### Numerical experiment: band gap, electron affinity and ionisation energy of sheets that contain sulfur

PBE calculations in GPAW 26.7.0 supplied the band gap, electron affinity and ionisation energy of the 8 sheets that contain sulfur in the following table. Geometries were taken from a prior relaxation with rev-vdW-DF2.

```
crystal	form	band gap (eV)	electron affinity (eV)	ionisation energy (eV)
Sc2Ge2S5	2 layers	1.00	5.050	6.05
MoS2	single layer	1.73	4.209	5.94
MnPtS4	2 layers	0.22	5.555	5.77
GePbS3	single layer	2.24	3.427	5.66
Ge2Sb2S5	2 layers	0.46	4.914	5.37
WS2	3 layers	1.25	3.989	5.24
GeS	3 layers	1.40	3.508	4.91
Ge2SeS	single layer	1.29	3.316	4.60
```

On the whole, the ionisation energy is higher where the electron affinity is larger. An exception is WS2: its electron affinity is larger than that of GePbS3 (3.989 eV against 3.427 eV), yet its ionisation energy is lower (5.24 eV against 5.66 eV). The ionisation energy ranges from 4.60 eV for Ge2SeS to 6.05 eV for Sc2Ge2S5.